# Formation energy and Fermi velocity for a set of crystals that contain copper

We calculated the formation energy and Fermi velocity for 11 crystals that contain copper and collected the results in the table below. The method was PBEsol, and the program was GPAW.

```
crystal,structure,formation energy (eV/atom),mean Fermi velocity (×10⁵ m/s)
InCu,P3m1,0.208,8.867
Cu3Mo,P-6m2,0.203,5.200
CuPS2,Amm2,0.078,5.323
Al3Cu,P-3m1,-0.033,10.060
CuPt3,Cu3Au type,-0.105,4.035
ZnCuTe2,P3m1,-0.170,4.860
ScZrCu2,Pm,-0.192,2.009
Al2CuRh,P3m1,-0.201,5.584
AlNiCu2,P2/m,-0.247,5.417
AlCuRh,Pmmm,-0.259,7.070
ZnCuO2,P4/mmm,-0.904,4.714
```

We also compared the formation energy with the Fermi velocity, but in this table the two showed no clear relation.